Each row of the table below is one of 13 films that contain copper. The columns give the work function and density of states near the Fermi level, which we calculated with PBE+D3(BJ) in CP2K. As a first step, done beforehand, the crystal structures had been relaxed with PBEsol.

| crystal | crystal structure | film | work function (eV) | DOS within 0.2 eV of the Fermi level (states/eV per atom) |
|---|---|---|---|---|
| CuAgO4(110) | Imma | 8.1 Å | 7.00 | 0.892 |
| ZnCuSe2(11-20) | R3m | 3.9 Å | 5.70 | 0.820 |
| Cu3Sn(100) | Pmmn | 6.4 Å | 4.61 | 0.390 |
| Al5Cu3Ag2(010) | C2/m | 4.1 Å | 4.48 | 0.457 |
| CuAuSn2(010) | Imm2 | 5.2 Å | 4.41 | 0.619 |
| Cu2AgAuSn2(100) | I4mm | 8.2 Å | 4.39 | 0.372 |
| CuAu5Sn6(10-10) | P-3m1 | 11.2 Å | 4.38 | 0.490 |
| BaCu2As2(101) | I4/mmm | 7.9 Å | 4.29 | 0.453 |
| Al3Cu(10-10) | P-3m1 | 9.6 Å | 4.27 | 0.315 |
| MgCuBi(110) | half-Heusler | 11.2 Å | 4.11 | 0.211 |
| LaCu2Sn2(100) | P4/nmm | 8.9 Å | 3.99 | 0.538 |
| LuInCu2(110) | Heusler | 9.1 Å | 3.77 | 0.500 |
| LaCu2(10-11) | P6/mmm | 10.5 Å | 2.55 | 0.784 |

Looking down the density of states near the Fermi level column, we found the largest value for CuAgO4(110) (0.892 states/eV per atom) and the smallest for MgCuBi(110) (0.211 states/eV per atom). In this set of crystals, the density of states near the Fermi level told us little about the work function. We saw no clear pattern between them.